Crystals that contain oxygen, calculated effective electron mass and density

The following effective electron mass and density of 12 crystals that contain oxygen come from calculations I ran in the unnamed code with r2SCAN.

<table>
<tr><th>crystal</th><th>structure</th><th>electron mass (mₑ)</th><th>density (g/cm³)</th></tr>
<tr><td>BaMg3Nb2Al2O12</td><td>I4mm</td><td>0.6</td><td>4.1</td></tr>
<tr><td>GeSnO4</td><td>Pc</td><td>0.5</td><td>4.2</td></tr>
<tr><td>Sc2AlInO6</td><td>P-6m2</td><td>0.6</td><td>4.7</td></tr>
<tr><td>MgZn6CdO8</td><td>Cm</td><td>0.2</td><td>5.5</td></tr>
<tr><td>BaCdSO</td><td>Cmcm</td><td>0.3</td><td>5.7</td></tr>
<tr><td>NbGaO4</td><td>P2/c</td><td>1.1</td><td>5.9</td></tr>
<tr><td>ZnCdO2</td><td>P3m1</td><td>0.1</td><td>6.3</td></tr>
<tr><td>Ba4CdO5</td><td>I4/m</td><td>0.4</td><td>6.3</td></tr>
<tr><td>GeSn3O8</td><td>C2/m</td><td>0.2</td><td>6.8</td></tr>
<tr><td>LiSn2BiO6</td><td>R3</td><td>0.8</td><td>7.3</td></tr>
<tr><td>HfGeO4</td><td>Pmn2_1</td><td>0.4</td><td>8.0</td></tr>
<tr><td>TaInO4</td><td>Cmmm</td><td>0.7</td><td>8.1</td></tr>
</table>

I see no clear relation between effective electron mass and density in this table. At the top end of density is TaInO4 with 8.1 g/cm³. At the bottom end is BaMg3Nb2Al2O12 with 4.1 g/cm³.

Some of these crystals exist only on paper, and calculations of this kind do not show which of them can be made.